This table covers density and lattice parameter a for 15 crystals of space group P-3m1 that contain tellurium. The numbers come from calculations. They were run in VASP 6.6.1 with LDA. The mean atomic mass comes straight from the chemical formula. It is not part of the calculations.

| crystal | density (g/cm³) | a (Å) | mean atomic mass (u) |
|---|---|---|---|
| Bi2Te | 9.10 | 4.44 | 182 |
| W2Te | 15.55 | 3.11 | 165 |
| GeBi2Sb2Te7 | 7.35 | 4.28 | 136 |
| Au2Ge2Te5 | 8.90 | 4.12 | 131 |
| WTeSe | 9.88 | 3.37 | 130 |
| GeSb4Te7 | 6.72 | 4.24 | 121 |
| ZrTiTe4 | 6.89 | 3.76 | 108 |
| Nb2Te | 8.98 | 3.28 | 104 |
| PdTeSe | 8.20 | 3.89 | 104 |
| Ge2SnTe2Se | 6.50 | 4.15 | 100 |
| W2TeS3 | 8.69 | 3.21 | 99 |
| Al2Ge2Te5 | 5.99 | 4.04 | 93 |
| LiTiTe2 | 5.96 | 3.82 | 78 |
| Ge2P2Te | 5.05 | 3.58 | 67 |
| Al2TeSe | 4.02 | 3.88 | 65 |

There is a trend here. Where the density is higher, the mean atomic mass is mostly higher as well. Nb2Te and GeBi2Sb2Te7 break this trend. Nb2Te has the higher density of the two, 8.98 g/cm³ against 7.35 g/cm³. Yet its mean atomic mass is lower: 104 u against 136 u. The atoms of GeBi2Sb2Te7 are heavier than those of Nb2Te. Still, GeBi2Sb2Te7 is less dense. Its volume per atom is 30.62 Å³. For Nb2Te it is 19.31 Å³. Density is mean atomic mass divided by volume per atom. So this difference in volume explains the result. W2TeS3 and GeSb4Te7 break the tendency too. W2TeS3 has the higher density, with 8.69 g/cm³ against 6.72 g/cm³. Yet its mean atomic mass is lower. It is 99 u, against 121 u for GeSb4Te7. More room per atom explains why GeSb4Te7 is less dense than W2TeS3. The volume per atom of GeSb4Te7 is 29.92 Å³. That of W2TeS3 is 18.83 Å³. This holds even though GeSb4Te7 has the heavier atoms. Density is mean atomic mass over volume per atom. W2Te has the highest density in the table, at 15.55 g/cm³. Al2TeSe has the lowest, at 4.02 g/cm³. The mean density is 11.37 g/cm³ for the 3 crystals that contain tungsten. It is 6.97 g/cm³ for the remaining ones. A similar density does not mean a similar mean atomic mass. Bi2Te has 9.10 g/cm³ and Nb2Te has 8.98 g/cm³. Yet their mean atomic mass values are 182 u and 104 u.